**Computed change in volume per atom, distance to the site's neighbours and maximum gap near the Fermi level for iodine-doped crystals that contain sulfur**

Calculated change in volume per atom, distance to the site's neighbours and maximum gap near the Fermi level for 6 iodine-doped crystals that contain sulfur follow. Method: r2SCAN, program: unnamed code.

| crystal | crystal structure | defect | change in volume (%) | mean distance to neighbours (Å) | max. gap near the Fermi level (eV) |
|---|---|---|---|---|---|
| InS | Pnnm | I-doped, cell of 32 atoms | 1.0 | 3.0516 | 1.231 |
| RuS2 | Pa-3 | I-doped, cell of 48 atoms | 1.7 | 2.4953 | 0.502 |
| Pb4TeS3 | Amm2 | I-doped, cell of 32 atoms | 1.8 | 3.3221 | 0.790 |
| CdS | wurtzite | I-doped, cell of 48 atoms | 2.4 | 3.0002 | 1.585 |
| CaLa2S4 | I-42d | I-doped, cell of 28 atoms | 2.6 | 3.2838 | 2.472 |
| ThS2 | Pnma | I-doped, cell of 24 atoms | 3.4 | 3.3145 | 1.499 |

In most pairs of crystals, the one with the larger maximum gap near the Fermi level also has the larger change in volume per atom. I-doped InS and I-doped RuS2 go against this tendency. I-doped InS has the larger maximum gap near the Fermi level (1.231 eV against 0.502 eV), yet its change in volume per atom is smaller: 1.0 % against 1.7 %. Of all entries, I-doped CaLa2S4 shows the largest maximum gap near the Fermi level (2.472 eV) and I-doped RuS2 the smallest (0.502 eV).